Calculated with LDA in the unnamed code, the density and volume per atom of 8 elemental crystals are collected in the table below.

```
crystal  structure  density (g/cm³)  volume per atom (Å³)
Pt             bcc            21.68                 14.94
Pd             bcc            12.37                 14.28
Mn           Pm-3n             9.01                 10.13
Se           Pm-3n             6.80                 19.28
Ge           Pm-3m             6.50                 18.54
Ba             hcp             4.28                 53.25
Si              C2             2.37                 19.68
Mg             bcc             1.87                 21.58
```

Density ranges from 1.87 g/cm³ for Mg up to 21.68 g/cm³ for Pt. By and large, volume per atom decreases as density increases across these crystals. Compare Pt with Mn. The density of Pt is higher (21.68 g/cm³ against 9.01 g/cm³), yet its volume per atom (14.94 Å³) is larger than that of Mn (10.13 Å³). Mean atomic mass explains the result: 195 u for Pt against 55 u for Mn. This more than offsets the larger volume per atom of Pt and makes it the denser crystal.